## Calculated band gap, electron affinity and ionisation energy of films with (110) faces

We calculated the band gap, electron affinity and ionisation energy of 16 films with (110) faces with HSE06@PBE, using GPAW, and collect the results here. The crystal structures were relaxed beforehand with PBEsol.

```
crystal        crystal structure                     film  band gap (eV)  electron affinity (eV)  ionisation energy (eV)
KF(110)                rock salt                    9.4 Å            6.6                    0.77                   7.412
CsCl(110)              CsCl type                    5.8 Å            5.6                    0.87                   6.461
NaF(110)               rock salt                    6.6 Å            6.9                    1.18                   8.114
Rb2IBr(110)               P4/mmm                   14.2 Å            5.0                    1.42                   6.446
CsSrCl3(110)                Cmcm                    4.1 Å            5.5                    1.97                   7.437
NaBr(110)              rock salt                   12.5 Å            4.8                    2.03                   6.833
Li2GeO3(110)              Cmc2_1                   14.3 Å            5.2                    2.15                   7.372
MgO(110)               rock salt                   13.4 Å            3.7                    2.25                   5.980
HfO2(110)               I4_1/amd                    5.6 Å            5.5                    2.44                   7.958
SiO2(110)                 C222_1                    8.7 Å            7.0                    2.60                   9.639
NaAgCl2(110)              P4/mmm                    5.5 Å            3.3                    3.20                   6.478
AlGa2Sb3(110)             C222_1                    5.8 Å            0.6                    3.94                   4.586
GaAs(110)            zinc blende                   10.0 Å            1.3                    3.96                   5.270
AgGaS2(110)                I-42d                   12.0 Å            2.7                    4.02                   6.763
Hg5Te2S3(110)                  –  10 Å, Te at the surface            0.9                    4.16                   5.011
BP(110)              zinc blende                    9.6 Å            1.2                    4.79                   6.007
```

As a rule, the ionisation energy is higher where the band gap is larger, with some exceptions. One exception is CsCl(110), with a band gap of 5.6 eV and an ionisation energy of 6.461 eV, compared with NaBr(110), with a band gap of 4.8 eV and an ionisation energy of 6.833 eV. Its band gap is larger, but its ionisation energy is lower. The ionisation energy spans from 4.586 eV for AlGa2Sb3(110) to 9.639 eV for SiO2(110). Taking only the 3 crystals that contain gallium, the mean ionisation energy is 5.540 eV. The remaining crystals average 7.011 eV.